PET-MAD-S 1.6 calculations in UPET 0.3.1 give the mean nearest-neighbour distance, maximum zone-centre phonon frequency without LO shift and density of the 10 crystals of space group I-4m2 listed here.

```
crystal	mean nearest-neighbour distance (Å)	max. phonon at Γ, no LO shift (cm⁻¹)	density (g/cm³)
W4BO	2.1714	731.73	16.9
ZnHg2Te3	2.7509	172.41	7.1
Ti2CO2	1.8762	756.61	3.7
YSnSbS4	2.7271	263.00	4.3
Zn4SnS5	2.3838	322.86	4.1
ZrHfW2N4	2.1915	489.97	13.2
Al3Ga2P5	2.3655	481.66	3.1
ZrHfNb2N4	2.2372	502.29	9.3
SnBi2Te2S2	2.9063	227.87	6.8
HfSeSN2	2.1087	678.43	6.8
```

At 756.61 cm⁻¹, the maximum zone-centre phonon frequency without LO shift of Ti2CO2 is the highest in the table. At 172.41 cm⁻¹, that of ZnHg2Te3 is the lowest. As a rule, where the mean nearest-neighbour distance is larger, the maximum zone-centre phonon frequency without LO shift is lower. One exception is W4BO. Its mean nearest-neighbour distance is larger than that of HfSeSN2, 2.1714 Å against 2.1087 Å, but its maximum zone-centre phonon frequency without LO shift is higher, 731.73 cm⁻¹ against 678.43 cm⁻¹. The 3 crystals that contain tin have a mean maximum zone-centre phonon frequency without LO shift of 271.24 cm⁻¹, the others one of 544.73 cm⁻¹.